The table lists the Young's modulus, Poisson's ratio, elastic constant C12 and elastic constant C11 of 18 crystals of space group R-3m, all calculated with PBE+D3(BJ) in VASP 6.6.1.

| crystal | Young's modulus (GPa) | Poisson's ratio | C12 (GPa) | C11 (GPa) |
|---|---|---|---|---|
| MgF2 | 80.6 | 0.22 | 41.55 | 169.2 |
| Sb | 74.0 | 0.23 | 26.17 | 101.8 |
| Sb2S3 | 62.8 | 0.23 | 28.48 | 101.4 |
| Sb4Te5Se | 63.9 | 0.23 | 19.91 | 84.2 |
| Sb2Se3 | 65.9 | 0.24 | 25.16 | 94.2 |
| Bi2S3 | 60.1 | 0.24 | 27.06 | 95.5 |
| GaS | 54.2 | 0.24 | 29.90 | 107.9 |
| Sc2Se3 | 59.1 | 0.25 | 25.28 | 102.5 |
| MgI2 | 26.1 | 0.25 | 13.50 | 49.2 |
| Bi4Te3Se3 | 58.4 | 0.25 | 22.11 | 80.9 |
| In2S3 | 60.0 | 0.26 | 43.32 | 114.3 |
| MgBr2 | 28.4 | 0.26 | 16.21 | 60.7 |
| Y2Se3 | 45.5 | 0.27 | 23.03 | 84.7 |
| In2Se3 | 54.4 | 0.27 | 35.54 | 97.2 |
| Cd2I3Cl | 21.6 | 0.29 | 15.85 | 43.1 |
| CdBr2 | 24.3 | 0.30 | 18.03 | 47.8 |
| CdPbI4 | 18.7 | 0.30 | 13.41 | 30.5 |
| La2Se3 | 30.6 | 0.33 | 25.23 | 69.5 |

- Crystals with a higher elastic constant C12 mostly have a higher elastic constant C11 as well.
- Compare In2Se3 with Sc2Se3: a higher elastic constant C12 for In2Se3 (35.54 GPa against 25.28 GPa) comes with a lower elastic constant C11 (97.2 GPa against 102.5 GPa).
- Among the 3 crystals that contain cadmium, the mean elastic constant C11 is 40.5 GPa. The other crystals give a mean of 94.2 GPa.